## Point defects in crystals that contain silicon compared by gap between filled and empty levels, maximum shift of a host atom, outward shift of the neighbours and defect formation energy

Here we compare 7 point defects in crystals that contain silicon. For each one the table gives the gap between filled and empty levels, maximum shift of a host atom, outward shift of the neighbours and defect formation energy. The values come from PBE calculations in VASP.

| crystal | crystal structure | defect | gap between filled and empty levels (eV) | max. shift of a host atom (Å) | mean outward shift of neighbours (Å) | defect formation energy (eV) |
|---|---|---|---|---|---|---|
| SiC | I-4m2 | Si-on-C antisite, −1.2% biaxial strain in the (001) plane, cell of 32 atoms | 0.4 | 0.3 | 0.257 | 3.946 |
| ZrPtSi | Pnma | Pt-on-Zr antisite, cell of 24 atoms | 0.0 | 0.1 | -0.013 | 2.557 |
| LaAlSi | I4_1md | Al vacancy, cell of 29 atoms | 0.0 | 0.1 | -0.026 | 1.195 |
| Ru4Si3Ge | R3 | Ru-on-Ge antisite, cell of 32 atoms | 0.0 | 0.2 | -0.033 | 2.055 |
| Zr2SiGeO8 | I-4 | Ge-on-Zr antisite (site 1 of 2), cell of 24 atoms | 2.0 | 0.2 | -0.036 | 7.532 |
| K6Si2O7 | P2_1/c | O vacancy (site 4 of 4), cell of 29 atoms | 2.1 | 0.1 | -0.106 | 5.662 |
| SiS2 | I-42d | S vacancy, cell of 29 atoms | 2.8 | 0.6 | -0.346 | 1.195 |

The outward shift of the neighbours of the Si-on-C antisite in SiC is 0.257 Å. This is the largest value here. The smallest value belongs to the S vacancy in SiS2, at -0.346 Å. The outward shift of the neighbours and the gap between filled and empty levels tend to move in opposite directions. A larger outward shift of the neighbours usually goes with a smaller gap between filled and empty levels. The Al vacancy in LaAlSi has an outward shift of the neighbours of -0.026 Å and a gap between filled and empty levels of 0.0 eV. The Si-on-C antisite in SiC has a larger outward shift of the neighbours, 0.257 Å. Its gap between filled and empty levels, 0.4 eV, is nonetheless larger. This pair goes against the trend. The defects have no charge, and their energies assume exchange of atoms with the pure elements.